## Crystals of three elements compared by elastic constant C13 and density

None of the values in this table are measured. The elastic constant C13 and density of these 20 crystals of three elements come from MACE-MPA-0 calculations carried out in MACE 0.3.16.

| crystal | structure | C13 (GPa) | density (g/cm³) |
|---|---|---|---|
| Mn2NCl | P-4m2 | 34.95 | 4.4 |
| AlBi3O6 | R3 | 43.84 | 8.5 |
| V5Mn5Si6 | P31m | 66.84 | 5.8 |
| FeNi2Pd | R3m | 111.12 | 9.2 |
| AlGaBi2 | P3m1 | 30.21 | 6.5 |
| TaAl2Ni | I-4m2 | 115.68 | 8.3 |
| NbAl5Rh4 | P4/mmm | 145.75 | 7.5 |
| MnFe5Co4 | P4/mmm | 142.01 | 8.2 |
| GdGa3B3 | R3m | 47.27 | 5.5 |
| Mg2PBr | R-3m | 21.67 | 3.0 |
| Ga3AlN4 | P3m1 | 62.70 | 5.3 |
| BePbS2 | R-3m | 46.00 | 6.2 |
| BaMgGa | P4/nmm | 17.88 | 4.0 |
| TiAlNi | P3m1 | 81.34 | 5.3 |
| SrLiSn | P6_3/mmc | 6.03 | 4.1 |
| Y3Ga2N5 | R-3m | 85.94 | 6.2 |
| MgGa6Pd | P4/mmm | 56.20 | 6.0 |
| Sr3GeTe | P3m1 | 15.34 | 4.1 |
| Ta2Al5Ru | P4/mmm | 113.55 | 8.0 |
| Pd3Pt3Sb2 | I-4m2 | 154.92 | 14.0 |

On the whole, density and elastic constant C13 move in the same direction here. Crystals with a higher density mostly show a higher elastic constant C13. The tendency does not hold everywhere. Take AlBi3O6 and Y3Ga2N5: AlBi3O6 has the higher density, 8.5 g/cm³ against 6.2 g/cm³, but its elastic constant C13 of 43.84 GPa is lower than the 85.94 GPa of Y3Ga2N5. AlGaBi2 and TiAlNi form another exception. AlGaBi2 has the higher density (6.5 g/cm³ against 5.3 g/cm³), yet its elastic constant C13 is lower, with 30.21 GPa compared with 81.34 GPa for TiAlNi. Averaged over the 3 crystals that contain magnesium, the elastic constant C13 is 31.92 GPa, compared with 76.68 GPa for the remaining ones.